## Calculated band gap and ionisation energy of films that contain silicon

The table lists the band gap and ionisation energy of 11 films that contain silicon, calculated with HSE06@PBE in GPAW. Relaxation of the structures was done first, with PBE.

```
crystal         crystal structure                     film  band gap (eV)  ionisation energy (eV)
SiO2(0001)                 P3_221                    5.5 Å            5.3                   9.669
SiC(110)              zinc blende          4.7 Å, H-capped            3.7                   5.868
SiS2(110)                   I-42d                   12.0 Å            3.6                   7.531
Si3N4(0001)                P6_3/m                    7.3 Å            3.3                   6.677
Si5Se2S8(110)                   –  10 Å, Se at the surface            3.1                   7.017
Si3SO5(100)                     –   13 Å, S at the surface            1.6                   4.948
Si2Sn(100)                  I-4m2          6.2 Å, H-capped            1.6                   4.966
SiGe(100)                    Pmma         11.9 Å, H-capped            1.6                   4.838
SiSn(10-10)              wurtzite         11.1 Å, H-capped            1.4                   4.796
SiGe2(001)                   Cmcm          9.9 Å, H-capped            1.1                   4.698
Mg4SiGe(11-20)               R-3m                    9.0 Å            0.9                   4.023
```

Of all entries, SiO2(0001) has the largest band gap, at 5.3 eV, and Mg4SiGe(11-20) the smallest, at 0.9 eV. The tendency is clear but not strict: a larger band gap usually means a higher ionisation energy. The tendency fails for SiC(110) and Si5Se2S8(110). Although SiC(110) has the larger band gap (3.7 eV against 3.1 eV), its ionisation energy is lower (5.868 eV against 7.017 eV). Mean band gap: 1.2 eV for the 3 crystals that contain germanium, 3.0 eV for the rest.